Crystals of 5 elements: maximum atomic spin moments

The table lists maximum atomic spin moments for 10 crystals of 5 elements, calculated with LDA in SIESTA. The geometries are those obtained from an earlier relaxation with PBE. The mean atomic mass follows from the chemical formula and is therefore not an output of the calculations.

```
crystal,mean atomic mass (u),max. spin moment of an atom (μB)
BaCo2AsPO8 (R3),37.62,2.6
Cs2LiMnC6N6 (Fm-3m),30.24,1.8
SrCaTaVO6 (Pmmm),45.56,1.5
In4Co3Ni3AgPd (Pm),85.54,1.3
In4Co5NiAgPd (Pmm2),85.58,1.2
Ni2PbAs2H2O10 (C2/m),37.44,0.7
Ru2PbAs2H2O10 (C2/m),42.42,0.7
CdCuSeSO8 (Cm),34.58,0.6
Al8Co4Ni2PtRh (I4/mmm),54.19,0.4
SrHfRuPbO6 (Pmmm),67.04,0.0
```

The largest value of maximum atomic spin moment is found for BaCo2AsPO8, the smallest for SrHfRuPbO6. The two values are 2.6 μB and 0.0 μB. The values of mean atomic mass and maximum atomic spin moment in the table are not related in a clear way. The 3 crystals that contain lead have a mean maximum atomic spin moment of 0.5 μB. The others have a mean of 1.3 μB. The mean atomic mass is almost equal for BaCo2AsPO8 (37.62 u) and Ni2PbAs2H2O10 (37.44 u). The maximum atomic spin moment, however, differs clearly: 2.6 μB against 0.7 μB.